We calculated the density of states near the Fermi level and defect formation energy of 14 sodium vacancies. The calculations used PBEsol and were run in VASP.

```
crystal	crystal structure	defect	DOS within 0.4 eV of the Fermi level (states/eV per atom)	defect formation energy (eV)
NaZnSb	P4/nmm	Na vacancy, −1.5% biaxial strain in the (001) plane, cell of 23 atoms	0.178	1.011
Na6GeSe	P-6m2	Na vacancy (3-fold site), cell of 23 atoms	0.222	-0.357
NaAu2	cubic Laves	Na vacancy, cell of 23 atoms	0.252	1.511
NaGa4	I4/mmm	Na vacancy, cell of 24 atoms	0.264	0.587
NaAg2	cubic Laves	Na vacancy, cell of 23 atoms	0.275	1.267
NaCu4S4	P-3m1	Na vacancy, cell of 35 atoms	0.305	1.806
Na2Au	I4/mcm	Na vacancy, cell of 23 atoms	0.311	0.751
NaTi2O4	spinel	Na vacancy, cell of 27 atoms	0.314	1.642
NaLiAu2Ge2	Imm2	Na vacancy, cell of 23 atoms	0.320	1.683
Na4AuPd3Pb4	C222	Na vacancy, cell of 23 atoms	0.383	0.732
Na4MnSN2	P4/mmm	Na vacancy (10-fold site), cell of 31 atoms	0.426	0.314
Na2IrO3	C2/m	Na vacancy (site 3 of 3), cell of 35 atoms	0.494	1.948
Na2Ti2Sb2O	I4/mmm	Na vacancy, cell of 34 atoms	0.495	0.967
NaFeAs	P4/nmm	Na vacancy, cell of 23 atoms	0.649	0.930
```

No clear link between the defect formation energy and the density of states near the Fermi level appears in these results. The highest defect formation energy belongs to the Na vacancy in Na2IrO3, at 1.948 eV. The lowest belongs to the Na vacancy in Na6GeSe, at -0.357 eV. The defect energies are for neutral defects. Atoms are exchanged with the pure elements.